# Crystals of space group R-3m that contain selenium: effective hole mass, mean nearest-neighbour distance, band gap and effective electron mass

The table listed the effective hole mass, mean nearest-neighbour distance, band gap and effective electron mass of 6 crystals of space group R-3m that contain selenium, calculated with PBE in GPAW 26.7.0.

| crystal | hole mass (mₑ) | mean nearest-neighbour distance (Å) | band gap (eV) | electron mass (mₑ) |
|---|---|---|---|---|
| SrPbSe2 | 0.359 | 3.1350 | 1.46 | 0.214 |
| CaPbSe2 | 0.295 | 3.0259 | 1.37 | 0.206 |
| CdPbSe2 | 0.446 | 2.9370 | 0.43 | 0.198 |
| SrMgSe2 | 0.362 | 2.8955 | 2.18 | 0.171 |
| CsPt2Se3 | 1.127 | 2.6762 | 1.03 | 0.409 |
| Li4SeS | 0.646 | 2.5087 | 3.01 | 0.392 |

No crystal in the table exceeded SrPbSe2 in mean nearest-neighbour distance, which came to 3.1350 Å, and none fell below Li4SeS, at 2.5087 Å. The table showed a tendency for crystals of larger effective hole mass to have a smaller mean nearest-neighbour distance. Not every crystal followed this tendency. SrPbSe2, with an effective hole mass of 0.359 mₑ, had a larger effective hole mass than CaPbSe2 (0.295 mₑ), yet its mean nearest-neighbour distance of 3.1350 Å was larger than the 3.0259 Å of CaPbSe2.